For 6 crystals of the CsCl type that contain bismuth we calculated the formation energy, density and mean nearest-neighbour distance with PBEsol, using VASP, and the results are collected in the table below.

\begin{tabular}{lrrr}
\hline
crystal & formation energy (eV/atom) & density (g/cm³) & mean nearest-neighbour distance (Å) \\
\hline
TlBi & 0.0618 & 11.65 & 3.370 \\
GaBi & 0.1023 & 9.46 & 3.167 \\
LiBi & -0.3985 & 7.92 & 3.086 \\
PtBi & -0.0287 & 16.09 & 3.003 \\
ThBi & -0.6040 & 12.48 & 3.366 \\
InBi & 0.0440 & 9.61 & 3.312 \\
\hline
\end{tabular}

At one end of the range sits TlBi, whose mean nearest-neighbour distance is 3.370 Å, and at the other end sits PtBi, with 3.003 Å. No consistent trend links the mean nearest-neighbour distance to the formation energy in these data. Going down the group in the series GaBi 3.167 Å, InBi 3.312 Å, TlBi 3.370 Å, the mean nearest-neighbour distance rises at every step.